## Computed density and volume per atom for a set of crystals that contain magnesium

The following table contains calculated values of density and volume per atom for 8 crystals that contain magnesium. The calculations were carried out in UPET with PET-OMAD-S. No calculation is needed for the mean atomic mass, since it follows from the formula of each crystal.

```
crystal	density (g/cm³)	mean atomic mass (u)	volume per atom (Å³)
Mg2TeSe (P-6m2)	4.603	63.8	23.014
MgAgHgSn (F-43m)	8.976	112.9	20.882
MgAl2In2CdS8 (Imm2)	3.878	48.3	20.698
Mg2CdAsP (Pmm2)	4.357	53.4	20.345
MgAu (CsCl type)	10.662	110.6	17.230
MgAl7 (R-3m)	2.628	26.6	16.834
Mg2Be4P3N (Cm)	2.519	19.2	12.629
MgAlGaO4 (R3m)	4.237	26.4	10.359
```

The smallest volume per atom in this set, 10.359 Å³, belongs to MgAlGaO4, and the largest volume per atom, 23.014 Å³, belongs to Mg2TeSe. In general, the volume per atom tends to be larger where the mean atomic mass is higher. This is a tendency, not a strict rule. The trend does not hold everywhere. Compared with MgAl2In2CdS8, MgAu has a higher mean atomic mass (110.6 u against 48.3 u), but its volume per atom is smaller (17.230 Å³ against 20.698 Å³). The mean atomic mass of MgAl7 (26.6 u) is close to that of MgAlGaO4 (26.4 u). Their volume per atom, however, differs clearly, with 16.834 Å³ for MgAl7 against 10.359 Å³ for MgAlGaO4.